PBE calculations in CP2K 2026.2 supply the minimum direct gap, ionisation energy and electron affinity for the 8 films with (001) faces of this table. The crystal structures were relaxed with PBEsol beforehand.

| crystal | crystal structure | film | minimum direct gap (eV) | ionisation energy (eV) | electron affinity (eV) |
|---|---|---|---|---|---|
| CsBSe3(001) | P2_1/c | 8.9 Å | 1.697 | 4.5 | 2.85 |
| PdPtSe4(001) | P2_1/c | 5.9 Å | 1.096 | 5.2 | 4.20 |
| AgP2(001) | P2_1/c | 14.2 Å | 0.397 | 5.2 | 4.96 |
| HfTiO4(001) | P-42_1m | 12.3 Å | 2.571 | 5.2 | 2.66 |
| ScNbO4(001) | P2/c | 7.6 Å | 2.765 | 6.5 | 3.74 |
| GaInO3(001) | C2/m | 17.7 Å | 0.634 | 6.5 | 5.93 |
| GaCl2(001) | Pnna | 4.7 Å | 4.129 | 6.8 | 2.72 |
| BiVO4(001) | I4_1/a | 8.7 Å | 1.948 | 7.2 | 5.28 |

A larger minimum direct gap mostly goes with a smaller electron affinity. BiVO4(001) has a larger minimum direct gap than PdPtSe4(001) (1.948 eV against 1.096 eV). Its electron affinity, at 5.28 eV, is nevertheless larger than the 4.20 eV of PdPtSe4(001). GaInO3(001) has the largest electron affinity in the table (5.93 eV). The smallest belongs to HfTiO4(001) (2.66 eV).